For 7 crystals of space group Pnnm we calculated the lattice parameter b, density and lattice parameter a with rev-vdW-DF2, using CP2K 2026.2, and the results are collected in the following table.

| crystal | b (Å) | density (g/cm³) | a (Å) |
|---|---|---|---|
| NiAs2 | 5.8545 | 6.870 | 4.814 |
| FeAs2 | 6.0145 | 7.356 | 5.323 |
| PtSi2 | 6.0712 | 8.562 | 5.632 |
| PtGe2 | 6.3024 | 10.192 | 5.821 |
| NiSb2 | 6.4243 | 7.554 | 5.310 |
| RuSb2 | 6.7945 | 8.526 | 6.057 |
| RuBi2 | 7.0533 | 11.380 | 6.316 |

The largest lattice parameter a belongs to RuBi2 (6.316 Å). The smallest lattice parameter a belongs to NiAs2 (4.814 Å). On the whole, the lattice parameter a goes up with the density: where the density is higher, the lattice parameter a tends to be larger too. PtSi2 and RuSb2 go against this. Although PtSi2 has the higher density of the two, 8.562 g/cm³ against 8.526 g/cm³, its lattice parameter a is smaller, 5.632 Å against 6.057 Å.